For 8 tungsten-doped crystals, the distance to the site's neighbours and gap between filled and empty levels were calculated with r2SCAN+rVV10 using the unnamed plane-wave code. The results are tabulated below.

| crystal | crystal structure | defect | mean distance to neighbours (Å) | gap between filled and empty levels (eV) |
|---|---|---|---|---|
| Sb2S3 | Pnma | W-doped, cell of 40 atoms | 2.45 | 0.4 |
| SiC | P6_3mc | W-doped, cell of 32 atoms | 2.02 | 0.3 |
| SnS2 | CdI2 type | W-doped, cell of 27 atoms | 2.45 | 0.2 |
| GeSb2Te4 | R3m | W-doped, cell of 28 atoms | 2.82 | 0.2 |
| TiO2 | Pnma | W-doped, cell of 24 atoms | 1.98 | 0.0 |
| BiVO4 | I4_1/a | W-doped, cell of 24 atoms | 1.81 | 0.0 |
| CdSe | wurtzite | W-doped, cell of 36 atoms | 2.46 | 0.0 |
| CoSi | P2_13 | W-doped, cell of 32 atoms | 2.60 | 0.0 |

At the top of the range for distance to the site's neighbours stood W-doped GeSb2Te4 with 2.82 Å, and at the bottom stood W-doped BiVO4 with 1.81 Å. No clear tendency linked the distance to the site's neighbours to the gap between filled and empty levels among these crystals.